## Formation energy and volume per atom of crystals that contain strontium

The table lists the formation energy and volume per atom of 13 crystals that contain strontium, calculated with PET-MAD-S 1.6 in UPET 0.3.1. Unlike the other columns, the mean atomic mass follows directly from the formula.

\begin{tabular}{lrrrr}
\hline
crystal & structure & mean atomic mass (u) & formation energy (eV/atom) & volume per atom (Å³) \\
\hline
SrTa2NbC6 & Cm & 61.45 & -0.0361 & 12.45 \\
SrMgF4 & R-3m & 31.32 & -3.9015 & 13.01 \\
SrCaF4 & P4/nmm & 33.95 & -4.2586 & 14.84 \\
SrMgS2 & P4/mmm & 44.01 & -1.9138 & 23.24 \\
SrGa2 & P6/mmm & 75.69 & -0.6159 & 25.37 \\
BaSrMg4As4 & P-3m1 & 62.19 & -1.1645 & 26.05 \\
SrZn2Sb2 & P-3m1 & 92.38 & -0.6221 & 27.17 \\
SrSi & Cmcm & 57.85 & -0.5610 & 27.75 \\
SrLi4Se2I2 & P4/mmm & 58.57 & -1.5684 & 28.26 \\
SrIn3 & P6\_3/mmc & 108.02 & -0.4357 & 28.82 \\
SrSbBr & Fdd2 & 96.43 & -1.1081 & 35.37 \\
Sr2LaIn & Heusler & 107.24 & -0.0516 & 36.21 \\
Sr2HgPt & R3m & 142.73 & -0.6028 & 36.44 \\
\hline
\end{tabular}

The volume per atom ranges from 12.45 Å³ for SrTa2NbC6 to 36.44 Å³ for Sr2HgPt. Mean atomic mass and volume per atom mostly rise together here. SrTa2NbC6 runs against this: its mean atomic mass is higher than that of SrMgS2 (61.45 u against 44.01 u), but its volume per atom is smaller (12.45 Å³ against 23.24 Å³). SrTa2NbC6 and BaSrMg4As4 have nearly the same mean atomic mass (61.45 u and 62.19 u) but clearly different volume per atom: 12.45 Å³ against 26.05 Å³.